Calculated mean nearest-neighbour distance and density of states near the Fermi level of sheets that contain sulfur

The table below lists the mean nearest-neighbour distance and density of states near the Fermi level of 10 sheets that contain sulfur, calculated at the RPBE level with SIESTA 5.4.2.

| crystal | mean nearest-neighbour distance (Å) | DOS within 0.2 eV of the Fermi level (states/eV per atom) |
|---|---|---|
| TiTaS4 | 2.4817 | 0.585 |
| TaSnS4 | 2.5272 | 0.486 |
| VMo2Se2S4 | 2.4375 | 0.453 |
| TaMoS4 | 2.4572 | 0.449 |
| TaWS4 | 2.4555 | 0.407 |
| VW2Se2S4 | 2.4425 | 0.389 |
| SnTeS | 2.6266 | 0.379 |
| VRe2Se2S4 | 2.4213 | 0.361 |
| TiSeS | 2.5046 | 0.194 |
| Ti2Se3S | 2.5203 | 0.193 |

Of the crystals listed, SnTeS has the largest mean nearest-neighbour distance (2.6266 Å) and VRe2Se2S4 the smallest (2.4213 Å). The density of states near the Fermi level and the mean nearest-neighbour distance do not appear to be related in any consistent way here.